# Films that contain oxygen and their calculated band gap and mean nearest-neighbour distance

Calculated values of the band gap and mean nearest-neighbour distance for 8 films that contain oxygen are summarized below. The calculations used vdW-DF-C09 as implemented in SIESTA.

| crystal | crystal structure | film | band gap (eV) | mean nearest-neighbour distance (Å) |
|---|---|---|---|---|
| LaCuSeO(100) | P4/nmm | 8.0 Å | 1.52 | 2.36 |
| MgZnO2(110) | P4/mmm | 6.4 Å | 1.37 | 2.11 |
| Ag3O4(010) | P2_1/c | 4.6 Å | 0.00 | 2.05 |
| LaTaO4(010) | P2/c | 17.0 Å | 3.77 | 1.99 |
| TiWO4(010) | Cmmm | 6.9 Å | 0.00 | 1.92 |
| V5Se2O8(100) | – | 11 Å, Se at the surface | 0.00 | 1.92 |
| TiNbO4(010) | Cmmm | 6.8 Å | 0.00 | 1.91 |
| VO2(100) | – | 11 Å, O at the surface | 0.00 | 1.85 |

Crystals with a larger mean nearest-neighbour distance tend to have a larger band gap as well, although the trend is not strict. MgZnO2(110) runs against this trend. Its mean nearest-neighbour distance is larger than that of LaTaO4(010) (2.11 Å against 1.99 Å), yet its band gap is smaller (1.37 eV against 3.77 eV). The values of the mean nearest-neighbour distance span a range between VO2(100), at 1.85 Å, and LaCuSeO(100), at 2.36 Å.